The table lists 12 films that contain silicon together with their electron affinity and ionisation energy. All values were calculated with HSE06@PBE in GPAW. The crystal structures were relaxed beforehand with PBEsol, a different method from the one used for these values.

| crystal | crystal structure | film | electron affinity (eV) | ionisation energy (eV) |
|---|---|---|---|---|
| HfSiC2(11-20) | P6_3mc | 8.4 Å | 2.8 | 4.0 |
| SiGe(0001) | R-3m | 6.4 Å, H-capped | 3.0 | 5.1 |
| SiC(110) | zinc blende | 15.4 Å, H-capped | 3.1 | 5.7 |
| SnSiO4(010) | Pc | 5.3 Å | 5.1 | 9.6 |
| Mg2Si(111) | antifluorite | 7.3 Å | 2.5 | 3.7 |
| Si2GeN4(010) | P2_1/m | 4.4 Å | 4.9 | 6.8 |
| ZrSiC2(11-20) | R3m | 9.9 Å | 2.5 | 4.0 |
| Si3Ge(11-20) | P3m1 | 5.8 Å, H-capped | 2.7 | 5.6 |
| Si2Ge3Sn(010) | Imm2 | 6.1 Å, H-capped | 3.0 | 4.6 |
| HfSiO4(110) | F-43m | 11.6 Å | 4.2 | 6.8 |
| Si4GeSn(010) | Imm2 | 6.0 Å, H-capped | 3.2 | 4.9 |
| LaTaSi2O8(100) | I-4m2 | 6.9 Å | 3.3 | 8.4 |

Of all the crystals here, SnSiO4(010) has the highest ionisation energy, with 9.6 eV. The lowest ionisation energy is found for Mg2Si(111), with 3.7 eV. Most crystals with a larger electron affinity also have a higher ionisation energy. This is a tendency, not a strict rule.

Not every pair fits. Compare Si2Ge3Sn(010) (electron affinity 3.0 eV, ionisation energy 4.6 eV) with Si3Ge(11-20) (electron affinity 2.7 eV, ionisation energy 5.6 eV). The electron affinity is larger for Si2Ge3Sn(010), and yet the ionisation energy is lower. The 3 crystals that contain oxygen have a mean ionisation energy of 8.3 eV. For the rest, the mean is 4.9 eV.